This report covers 10 crystals of three elements. Their band gaps were obtained from HSE06@PBE calculations carried out in GPAW and are given in the following table. Structural relaxation had been carried out in advance with LDA, and the resulting geometries were used as given. The column for mean atomic mass requires no calculation, since it is determined by the formula.

```
crystal,band gap (eV),mean atomic mass (u)
SiSe2O6 (P2_1/c),5.8,31.3
Mg3Zn5O8 (Amm2),3.3,33.0
NaIO4 (I4_1/a),4.0,35.6
ZrGeO4 (I-4m2),4.9,38.0
Zn2GeS4 (I-42m),3.5,47.4
Zn8SeS7 (P3m1),3.0,51.7
W3MoO12 (P4/mmm),1.8,52.5
Be2TeSe (Cm),2.7,56.1
WSb2O6 (Aea2),2.3,58.2
Tl4BrCl3 (Pmmm),2.1,125.5
```

On the whole, band gap and mean atomic mass move in opposite directions across the table, although individual crystals depart from this. This does not hold for ZrGeO4 and Mg3Zn5O8. The band gap is 4.9 eV for ZrGeO4 and 3.3 eV for Mg3Zn5O8, while the mean atomic mass is 38.0 u and 33.0 u, so the mean atomic mass of ZrGeO4 is higher. The band gap ranges from 1.8 eV for W3MoO12 to 5.8 eV for SiSe2O6.